### Worked example: transverse speed of sound, density, estimated Vickers hardness and longitudinal speed of sound for crystals that contain tin

Below are 8 crystals that contain tin. Their transverse speed of sound, density, estimated Vickers hardness and longitudinal speed of sound were computed at the PET-MAD-S 1.6 level with UPET.

| crystal | structure | transverse speed of sound (km/s) | density (g/cm³) | estimated Vickers hardness (GPa) | longitudinal speed of sound (km/s) |
|---|---|---|---|---|---|
| GeSn3C2 | P3m1 | 2.67 | 6.40 | 6.9 | 4.8 |
| Si5Ge6Sn3 | R3m | 2.78 | 4.56 | 5.3 | 4.9 |
| GeSn5C4 | Imm2 | 3.10 | 6.63 | 9.6 | 5.4 |
| Si10GeSn5 | P2 | 3.09 | 4.01 | 5.8 | 5.4 |
| Si5Ge5Sn2C2 | R3m | 3.23 | 4.58 | 7.2 | 5.7 |
| Si12GeSn | R3m | 4.10 | 2.95 | 7.5 | 7.1 |
| Si9Sn | R3m | 4.11 | 2.88 | 7.3 | 7.1 |
| Si7SnC8 | Pm | 6.43 | 3.87 | 24.2 | 10.4 |

A tendency appears when we sort by the longitudinal speed of sound. As the longitudinal speed of sound becomes higher, the density mostly becomes lower. GeSn5C4 and Si5Ge6Sn3 run against this tendency. Although GeSn5C4 has the higher longitudinal speed of sound (5.4 km/s, compared with 4.9 km/s for Si5Ge6Sn3), its density of 6.63 g/cm³ is higher than the 4.56 g/cm³ of Si5Ge6Sn3. The mean density depends on the group. It is 5.37 g/cm³ for the 4 crystals that contain carbon. It is 3.60 g/cm³ for those that do not. The highest density in the table belongs to GeSn5C4, at 6.63 g/cm³. The lowest belongs to Si9Sn, at 2.88 g/cm³.